### Calculated density, mean nearest-neighbour distance and minimum direct gap of crystals of space group P3

This report covers 15 crystals of space group P3. Their density, mean nearest-neighbour distance and minimum direct gap were obtained from PBE calculations carried out in GPAW and are given in the following table.

```
crystal      density (g/cm³)  mean nearest-neighbour distance (Å)  minimum direct gap (eV)
Si3Sn                    3.5                                 2.43                     0.41
Si5Ge7                   4.0                                 2.41                     0.16
Si3Ge                    3.1                                 2.38                     0.66
K3S2O                    2.0                                 2.29                     1.54
K4TaSbO6                 4.3                                 2.21                     3.12
Si9SnC2                  3.1                                 2.02                     1.18
RbKAl2Ge2O8              3.3                                 1.95                     3.73
Si3C                     2.7                                 1.95                     0.90
ZrSi2GeO8                2.5                                 1.67                     4.33
ZrSi3O8                  2.2                                 1.66                     5.07
HfSi3O8                  2.8                                 1.66                     4.96
Si3SnO8                  2.5                                 1.66                     3.39
TiSi3O8                  2.0                                 1.65                     4.31
Si3GeO8                  2.4                                 1.64                     4.45
Si2GeCO8                 2.6                                 1.54                     4.14
```

The table shows a tendency for the minimum direct gap to decrease as the mean nearest-neighbour distance increases, though not without exceptions. ZrSi3O8 and Si2GeCO8 form an exception: the larger mean nearest-neighbour distance belongs to ZrSi3O8 (1.66 Å, compared with 1.54 Å), whereas its minimum direct gap (5.07 eV) is larger than that of Si2GeCO8 (4.14 eV). A similar departure is observed when K4TaSbO6 is compared with Si3C. The mean nearest-neighbour distance is larger for K4TaSbO6 (2.21 Å) than for Si3C (1.95 Å), whereas the minimum direct gap of K4TaSbO6 (3.12 eV) is larger than that of Si3C (0.90 eV). Volumes obtained with PBE are usually slightly larger than measured ones, so the densities are slightly too low.